This table holds calculated effective electron mass and lattice parameter a for 10 crystals of space group P4mm. The method was PBEsol, run in the unnamed plane-wave code.

```
crystal       electron mass (mₑ)  a (Å)
Ba2ZrTiO6                  0.611   5.73
SrMg2AsP                   0.345   4.39
ZrHf2Pb3O9                 0.321   4.11
Th2BrN2Cl                  0.639   4.05
LaAg2BiSe2O2               0.171   4.04
KLaTaBiO6                  0.452   4.00
BaSrCu2S2F2                0.516   3.97
MgHfO3                     0.397   3.95
ZrTi2Pb3O9                 0.816   3.95
MgZrO3                     0.439   3.92
```

In effective electron mass, ZrTi2Pb3O9 leads the table with 0.816 mₑ. LaAg2BiSe2O2 comes last with 0.171 mₑ. No clear trend links the effective electron mass to the lattice parameter a in these crystals.